# Calculated density and mean nearest-neighbour distance of crystals of space group C2/m

The table below lists the density and mean nearest-neighbour distance of 16 crystals of space group C2/m, as calculated with PET-OMAD-S in UPET. The mean atomic mass is not a result of the calculations. It follows directly from the chemical formula.

| crystal | mean atomic mass (u) | density (g/cm³) | mean nearest-neighbour distance (Å) |
|---|---|---|---|
| Na3HF2 | 18 | 2.324 | 2.3249 |
| Mg2CdO3 | 35 | 5.426 | 2.1298 |
| In2Si2O7 | 36 | 4.983 | 1.7235 |
| Na5I2Cl3 | 48 | 2.986 | 2.8707 |
| NaSbS2 | 52 | 3.843 | 2.5908 |
| NbMo3N4 | 55 | 9.054 | 2.1473 |
| Pb2SO5 | 66 | 7.032 | 1.7964 |
| Ba2LaNbS6 | 70 | 4.413 | 2.6125 |
| Ni3Se4 | 70 | 7.306 | 2.3839 |
| Hf2VC3 | 74 | 11.114 | 2.1675 |
| InCdS2Br | 74 | 5.182 | 2.6263 |
| TiSn3Te4S4 | 87 | 5.397 | 2.6200 |
| Zr3HfSe8 | 90 | 6.029 | 2.6536 |
| La2Al2Au6SiSn | 138 | 11.526 | 2.7396 |
| Pb5Te2Se3 | 153 | 8.359 | 3.0859 |
| In2Au3Sn | 157 | 12.506 | 2.7862 |

Looking down the column for mean nearest-neighbour distance, we find the largest value for Pb5Te2Se3 (3.0859 Å) and the smallest for In2Si2O7 (1.7235 Å). There is a tendency for mean atomic mass and mean nearest-neighbour distance to go together: a higher mean atomic mass generally comes with a larger mean nearest-neighbour distance.

An exception is Hf2VC3: its mean atomic mass is higher than that of Na5I2Cl3 (74 u against 48 u), yet its mean nearest-neighbour distance is smaller (2.1675 Å against 2.8707 Å). Another counter-example is provided by Pb2SO5 and Na3HF2. Of the two, Pb2SO5 has the higher mean atomic mass (66 u against 18 u), but its mean nearest-neighbour distance (1.7964 Å) is smaller than that of Na3HF2 (2.3249 Å).